## Computed values: minimum direct gap, effective electron mass and formation energy of crystals of three elements

Here we look at 16 crystals of three elements. For each one, the table gives the minimum direct gap, effective electron mass and formation energy as calculated with PBE+D3 using SIESTA.

```json
[
  {"crystal": "In2SeS", "structure": "P-6m2", "minimum direct gap (eV)": 0.33, "electron mass (mₑ)": 0.08, "formation energy (eV/atom)": -0.602},
  {"crystal": "Bi2IBr", "structure": "Cm", "minimum direct gap (eV)": 0.34, "electron mass (mₑ)": 0.28, "formation energy (eV/atom)": -0.703},
  {"crystal": "Al5P4N", "structure": "Imm2", "minimum direct gap (eV)": 0.56, "electron mass (mₑ)": 0.44, "formation energy (eV/atom)": -0.713},
  {"crystal": "Ga3In2N5", "structure": "C2", "minimum direct gap (eV)": 0.62, "electron mass (mₑ)": 0.07, "formation energy (eV/atom)": -0.405},
  {"crystal": "GaInS2", "structure": "R3m", "minimum direct gap (eV)": 0.88, "electron mass (mₑ)": 0.16, "formation energy (eV/atom)": -0.685},
  {"crystal": "Zn2HgS3", "structure": "P6_3mc", "minimum direct gap (eV)": 0.93, "electron mass (mₑ)": 0.13, "formation energy (eV/atom)": -0.784},
  {"crystal": "HgPbSe2", "structure": "P3m1", "minimum direct gap (eV)": 0.97, "electron mass (mₑ)": 0.17, "formation energy (eV/atom)": -0.337},
  {"crystal": "Zn4TeSe3", "structure": "P-43m", "minimum direct gap (eV)": 1.27, "electron mass (mₑ)": 0.10, "formation energy (eV/atom)": -0.532},
  {"crystal": "Ag3BiO3", "structure": "R3c", "minimum direct gap (eV)": 1.62, "electron mass (mₑ)": 1.25, "formation energy (eV/atom)": -0.408},
  {"crystal": "MgZnSe2", "structure": "R3m", "minimum direct gap (eV)": 1.80, "electron mass (mₑ)": 0.13, "formation energy (eV/atom)": -0.953},
  {"crystal": "CsAgF2", "structure": "P4/mmm", "minimum direct gap (eV)": 2.02, "electron mass (mₑ)": 0.46, "formation energy (eV/atom)": -1.838},
  {"crystal": "Al2SeS", "structure": "P-6m2", "minimum direct gap (eV)": 2.38, "electron mass (mₑ)": 0.77, "formation energy (eV/atom)": -0.846},
  {"crystal": "Ba3Se2S", "structure": "P-6m2", "minimum direct gap (eV)": 2.49, "electron mass (mₑ)": 0.70, "formation energy (eV/atom)": -2.242},
  {"crystal": "Na6CdBr8", "structure": "Fm-3m", "minimum direct gap (eV)": 3.45, "electron mass (mₑ)": 0.43, "formation energy (eV/atom)": -1.769},
  {"crystal": "CsKF2", "structure": "P4/mmm", "minimum direct gap (eV)": 5.19, "electron mass (mₑ)": 0.48, "formation energy (eV/atom)": -2.922},
  {"crystal": "CsRbF2", "structure": "P4/mmm", "minimum direct gap (eV)": 5.26, "electron mass (mₑ)": 0.44, "formation energy (eV/atom)": -2.945}
]
```

As a general pattern, the formation energy tends to be lower where the minimum direct gap is larger. Some crystals may not follow it. Not every pair follows it. Compare HgPbSe2 and Bi2IBr: the minimum direct gap of HgPbSe2 is 0.97 eV, that of Bi2IBr is 0.34 eV, but for the formation energy we find -0.337 eV/atom for HgPbSe2 and -0.703 eV/atom for Bi2IBr, so the formation energy of HgPbSe2 is higher. A quick scan shows that the minimum direct gap ranges from 0.33 eV for In2SeS up to 5.26 eV for CsRbF2. The 3 crystals that contain fluorine have a mean minimum direct gap of 4.16 eV. For the others, the mean is 1.36 eV.